**Survey of distance to the site's neighbours and change in volume per atom in point defects in crystals that contain carbon**

This table collects the distance to the site's neighbours and change in volume per atom of 13 point defects in crystals that contain carbon. The values come from MACE-MPA-0+D3(BJ) calculations carried out in MACE 0.3.16.

<table>
<tr><th>crystal</th><th>crystal structure</th><th>defect</th><th>mean distance to neighbours (Å)</th><th>change in volume (%)</th></tr>
<tr><td>Cs4PdPtC4</td><td>P-3m1</td><td>25% Ba</td><td>3.75</td><td>-6.6</td></tr>
<tr><td>Mg2C3</td><td>Pnnm</td><td>Y-doped, cell of 40 atoms</td><td>2.40</td><td>0.9</td></tr>
<tr><td>SiSnC2</td><td>P3m1</td><td>16.7% Bi</td><td>2.30</td><td>1.6</td></tr>
<tr><td>TiGeC2</td><td>P6_3mc</td><td>In-doped, cell of 32 atoms</td><td>2.22</td><td>1.7</td></tr>
<tr><td>SnC</td><td>P3m1</td><td>6.67% N</td><td>2.19</td><td>0.1</td></tr>
<tr><td>TiSi5C6</td><td>P3m1</td><td>Sc-doped, cell of 48 atoms</td><td>2.13</td><td>1.0</td></tr>
<tr><td>Si2CO6</td><td>C2</td><td>12.5% Sb</td><td>2.05</td><td>5.5</td></tr>
<tr><td>Si6GeC5</td><td>R3</td><td>N-doped, cell of 48 atoms</td><td>1.95</td><td>-3.9</td></tr>
<tr><td>CuSeCN</td><td>R3m</td><td>As-doped, cell of 32 atoms</td><td>1.87</td><td>-0.4</td></tr>
<tr><td>C</td><td>P6_3/mmc</td><td>Ga-doped, cell of 72 atoms</td><td>1.81</td><td>1.9</td></tr>
<tr><td>LiAlC2O6</td><td>R-3</td><td>N-doped, cell of 40 atoms</td><td>1.28</td><td>1.2</td></tr>
<tr><td>LiC</td><td>Immm</td><td>N-doped, cell of 32 atoms</td><td>1.20</td><td>-0.1</td></tr>
<tr><td>MgCO3</td><td>R-3c</td><td>H-doped, cell of 30 atoms</td><td>1.14</td><td>0.7</td></tr>
</table>

The change in volume per atom ranges from -6.6 % for Cs4PdPtC4 with 25% Ba to 5.5 % for Si2CO6 with 12.5% Sb. Knowing the change in volume per atom of a crystal in this table says little about its distance to the site's neighbours. The 3 crystals that contain oxygen have a mean change in volume per atom of 2.5 %, against -0.4 % for the others.